The table below lists maximum atomic spin moment, change in volume per atom, distance to the site's neighbours and density of states near the Fermi level for 7 point defects in crystals that contain titanium, all calculated with PBEsol in VASP.

```
crystal	crystal structure	defect	max. spin moment of an atom (μB)	change in volume (%)	mean distance to neighbours (Å)	DOS within 0.4 eV of the Fermi level (states/eV per atom)
Ti4Nb3Al9	P4/mmm	Mn-doped, cell of 32 atoms	2.52	-0.882	2.775	0.620
TiVO4	P-42_1m	Bi-doped, cell of 24 atoms	0.78	7.242	2.237	0.321
TiRuPb2O6	I4/m	16.7% F	0.71	5.423	2.217	0.364
Zr2TiN3	P-3m1	Fe-doped, cell of 24 atoms	3.09	0.151	2.216	0.358
ZrTi2N3	Immm	10% Mn	3.58	0.284	2.202	0.412
ZrTi2Cr2N5	R3m	20% C	2.41	1.596	2.181	0.439
TiCrN2	P4/mmm	Co-doped, cell of 32 atoms	2.43	0.101	2.116	0.447
```

There is a general tendency for a higher density of states near the Fermi level to come with a smaller change in volume per atom. Compare ZrTi2Cr2N5 with 20% C with Fe-doped Zr2TiN3: density of states near the Fermi level is 0.439 states/eV per atom and 0.358 states/eV per atom, change in volume per atom is 1.596 % and 0.151 %. So ZrTi2Cr2N5 with 20% C has the higher density of states near the Fermi level but the larger change in volume per atom.

Bi-doped TiVO4 comes out with the largest change in volume per atom, 7.242 %. The smallest change in volume per atom belongs to Mn-doped Ti4Nb3Al9, at -0.882 %. TiRuPb2O6 with 16.7% F and Fe-doped Zr2TiN3 have nearly the same density of states near the Fermi level (0.364 states/eV per atom and 0.358 states/eV per atom) but clearly different changes in volume per atom: 5.423 % and 0.151 %. If we group the 4 crystals that contain nitrogen on their own, their change in volume per atom averages 0.533 %. The others average 3.928 %.